# Computed mean nearest-neighbour distance and lattice parameter c of selected crystals of space group I4/mmm that contain aluminium

For 8 crystals of space group I4/mmm that contain aluminium, mean nearest-neighbour distance and lattice parameter c were computed at the RPBE level using SIESTA and are summarized in the table.

| crystal | mean nearest-neighbour distance (Å) | c (Å) |
|---|---|---|
| Al3Mo | 2.698 | 8.405 |
| SrAl4 | 2.821 | 11.292 |
| Al3W | 2.720 | 8.290 |
| Al2Ni | 2.560 | 8.012 |
| TiTaAl2 | 2.844 | 8.251 |
| LaAl4 | 2.771 | 11.327 |
| TaAl3 | 2.735 | 8.580 |
| TiAl2W | 2.776 | 8.248 |

No clear relation between mean nearest-neighbour distance and lattice parameter c is apparent in this set. LaAl4 and TiAl2W have nearly equal mean nearest-neighbour distance (2.771 Å and 2.776 Å) but clearly different lattice parameter c (11.327 Å and 8.248 Å). The mean nearest-neighbour distance ranges from 2.560 Å for Al2Ni to 2.844 Å for TiTaAl2.